We calculated the volume per atom and density of states near the Fermi level of 6 crystals of space group Pm-3m with LDA in GPAW. The table collects the results. The column of mean atomic mass comes from the formula, not from the calculations.

```
crystal   volume per atom (Å³)  DOS within 0.2 eV of the Fermi level (states/eV per atom)  mean atomic mass (u)
TaV3C4                   9.233                                                       0.53                 47.73
YB6                      9.411                                                       0.12                 21.97
HfTi3CN3                 9.843                                                       0.33                 47.02
GaCo3N                   9.854                                                       0.90                 52.11
ScAg3C                  15.352                                                       0.82                 76.12
Sc3TlB                  19.137                                                       1.04                 70.01
```

Where the density of states near the Fermi level is higher, the volume per atom is mostly larger as well. TaV3C4 runs against this tendency: its density of states near the Fermi level is higher than that of YB6 (0.53 states/eV per atom vs. 0.12 states/eV per atom), but its volume per atom is smaller (9.233 Å³ vs. 9.411 Å³). Among these crystals, Sc3TlB has the largest volume per atom, at 19.137 Å³, and TaV3C4 the smallest volume per atom, at 9.233 Å³.

The volumes calculated with LDA usually fall slightly below measured ones, so the densities are slightly overestimated.